Below are 6 crystals of space group R3 with their mean nearest-neighbour distance, band gap and effective electron mass. All values were calculated with optB88-vdW using CP2K.

| crystal | mean nearest-neighbour distance (Å) | band gap (eV) | electron mass (mₑ) |
|---|---|---|---|
| ZnHgSn2O6 | 2.10 | 0.539 | 0.1 |
| BiSbBr6 | 2.88 | 2.345 | 0.7 |
| Hf3SeS5 | 2.55 | 0.969 | 0.6 |
| Al8AsP7 | 2.34 | 0.949 | 0.2 |
| NaLiTaNbS6 | 2.39 | 0.881 | 0.6 |
| Hf3Se5S | 2.63 | 0.668 | 0.5 |

Crystals with a larger mean nearest-neighbour distance tend to have a larger effective electron mass as well. Hf3Se5S and NaLiTaNbS6 go against the trend. With 2.63 Å against 2.39 Å, Hf3Se5S has the larger mean nearest-neighbour distance, yet its effective electron mass of 0.5 mₑ is smaller than the 0.6 mₑ of NaLiTaNbS6.